## Crystals that contain sulfur: elastic constant C13, longitudinal speed of sound and mean nearest-neighbour distance

The table below lists the calculated elastic constant C13, longitudinal speed of sound and mean nearest-neighbour distance of 9 crystals that contain sulfur, obtained with Stillinger-Weber in LAMMPS.

```
crystal	C13 (GPa)	longitudinal speed of sound (km/s)	mean nearest-neighbour distance (Å)
Zn2CdHgS4 (P3m1)	56.4	4.9	2.39
CdZnS2 (I-42d)	51.9	5.1	2.40
ZnCd2S3 (I-4m2)	46.4	5.0	2.44
CdS (wurtzite)	30.0	4.9	2.53
Hg3SeS2 (P31m)	44.3	3.4	2.55
Cd2SeS (I-42d)	37.3	4.4	2.56
Zn2Hg6Te6SeS (R3m)	35.7	3.1	2.59
Cd2TeS (R3m)	29.9	3.9	2.61
Hg6Te5S (P-4m2)	38.1	2.9	2.74
```

If the rows are compared pairwise, the one with the higher elastic constant C13 usually has the smaller mean nearest-neighbour distance. Against the tendency, Hg6Te5S combines a higher elastic constant C13 than CdS (38.1 GPa against 30.0 GPa) with a mean nearest-neighbour distance that is larger (2.74 Å against 2.53 Å). Among the crystals, 4 contain zinc. Their mean elastic constant C13 is 47.6 GPa, while that of the others is 35.9 GPa. Of all entries, Zn2CdHgS4 shows the highest elastic constant C13 (56.4 GPa), while Cd2TeS shows the lowest (29.9 GPa).